Maximum zone-centre phonon frequency without LO shift, mean nearest-neighbour distance and minimum optical phonon frequency of crystals that contain nitrogen

The table below lists the maximum zone-centre phonon frequency without LO shift, mean nearest-neighbour distance and minimum optical phonon frequency of 9 crystals that contain nitrogen, all calculated with optPBE-vdW in VASP.

| crystal | structure | max. phonon at Γ, no LO shift (cm⁻¹) | mean nearest-neighbour distance (Å) | min. optical phonon at Γ (cm⁻¹) |
|---|---|---|---|---|
| ZrHfN2 | P6_3/mmc | 570 | 2.26 | 79 |
| HfNbN2 | P6_3/mmc | 518 | 2.25 | 81 |
| Mg2TaN3 | C2/m | 699 | 2.15 | 29 |
| ZnAlSeN | R3m | 505 | 2.12 | 97 |
| CdGeN2 | R-3m | 855 | 1.89 | 76 |
| Zn2GaPN4 | I-4 | 833 | 1.81 | 167 |
| BN | wurtzite | 1113 | 1.57 | 474 |
| SiBPN4 | R3 | 1348 | 1.50 | 185 |
| Au2C2SN2O | Pm | 2200 | 1.46 | 44 |

Across the table, the mean nearest-neighbour distance ranges from 1.46 Å for Au2C2SN2O to 2.26 Å for ZrHfN2. The maximum zone-centre phonon frequency without LO shift tends to run against the mean nearest-neighbour distance, being lower for most crystals whose mean nearest-neighbour distance is larger. A counterexample is ZrHfN2, whose mean nearest-neighbour distance (2.26 Å) is larger than that of ZnAlSeN (2.12 Å) but whose maximum zone-centre phonon frequency without LO shift (570 cm⁻¹) is higher than the value for ZnAlSeN (505 cm⁻¹). These calculations do not establish that all the crystals can be made, and some of them exist only on paper.